We calculated the lattice parameter a, density and formation energy of 7 crystals of space group Pmmm that contain tin with r2SCAN, using the unnamed plane-wave code, and collect the values below. Unlike the other columns, the mean atomic mass comes from the formula and not from the calculations.

```
crystal	a (Å)	density (g/cm³)	mean atomic mass (u)	formation energy (eV/atom)
Sn2Pb2Te3Se	4.495	7.15	139.2	-0.4114
Ni2CuSn	3.696	9.59	74.9	-0.0537
NiCuAgSn	3.469	9.69	87.2	0.0780
Ni7Cu4PdSn4	3.689	9.73	77.9	-0.0737
Ni5Cu4Pd3Sn4	3.776	10.01	83.9	-0.1285
CuPd2Sn	3.959	10.65	98.8	-0.3264
CoCuAuSn	3.652	12.30	109.5	0.1706
```

As the formation energy grows, the lattice parameter a tends to fall, though not in every case. Ni2CuSn and Ni7Cu4PdSn4 go against this tendency. Ni2CuSn has the higher formation energy (-0.0537 eV/atom against -0.0737 eV/atom), yet its lattice parameter a, 3.696 Å, is larger than that of Ni7Cu4PdSn4, 3.689 Å. The 4 crystals that contain nickel have a mean lattice parameter a of 3.657 Å, the others one of 4.035 Å. No crystal in the table exceeds the lattice parameter a of Sn2Pb2Te3Se, and none falls below that of NiCuAgSn. A calculation of this kind does not establish that a crystal can be made. Several of the crystals listed exist only on paper.